Below are 6 crystals of space group P4/mmm that contain oxygen with their densities, as calculated using ABINIT with PBE. The column for mean atomic mass follows from each formula and is not an output of the calculations.

```
crystal    density (g/cm³)  mean atomic mass (u)
TiPbTeO2             7.259                 82.93
TiPbSeO2             7.213                 73.21
TiPbSO2              6.749                 63.83
Ba2ZrTiO6            6.005                 50.97
LiCoO2               4.937                 24.47
BaSrSO               4.444                 68.25
```

The highest density in the table belongs to TiPbTeO2 (7.259 g/cm³), the lowest to BaSrSO (4.444 g/cm³). As a general tendency, a higher density goes with a higher mean atomic mass in this table.

Against the tendency, Ba2ZrTiO6 shows a higher density than BaSrSO (6.005 g/cm³ vs. 4.444 g/cm³), while its mean atomic mass is lower (50.97 u vs. 68.25 u). Compared with Ba2ZrTiO6, BaSrSO has heavier atoms, yet it is less dense. The larger volume per atom, 25.5 Å³ against 14.1 Å³, accounts for this. For the 3 entries that contain lead, the mean density comes to 7.074 g/cm³. For the rest it is 5.129 g/cm³.

As a caveat, a calculation of this type cannot confirm that all of these crystals can be made. Some are known only on paper.